### Table of elastic constant C13, Grüneisen parameter and formation energy for crystals of space group P-3m1

The table below gives elastic constant C13, Grüneisen parameter and formation energy for 13 crystals of space group P-3m1, all calculated with PET-OMAD-S using UPET.

```
crystal   C13 (GPa)  Grüneisen parameter at 300 K  formation energy (eV/atom)
Cd3Pd2        60.02                         2.408                      -0.295
SrMg2As2      24.04                         1.389                      -0.963
SrGa2H2       19.74                         1.403                      -0.468
Hf2TaC3      162.00                         1.696                      -0.953
CaMg2Sb2      21.19                         1.356                      -0.734
Cd2SnS3       54.17                         2.564                      -0.515
YSc2N3        87.11                         1.860                      -1.982
IrRu         212.91                         2.573                      -0.010
HfMoC2       193.42                         2.417                      -0.168
Hf2TiC3      126.82                         1.776                      -0.949
BaMg2P2       29.88                         1.415                      -0.936
ZrTaN2       183.42                         1.998                      -1.349
CdPb2Te3      35.26                         1.893                      -0.335
```

Elastic constant C13 ranges from 19.74 GPa for SrGa2H2 up to 212.91 GPa for IrRu. Sorting by elastic constant C13 puts the crystals roughly, but not exactly, in order of rising Grüneisen parameter. Hf2TaC3 does not fit the trend. Compared with Cd2SnS3, its elastic constant C13 is higher (162.00 GPa against 54.17 GPa), while its Grüneisen parameter is smaller (1.696 against 2.564).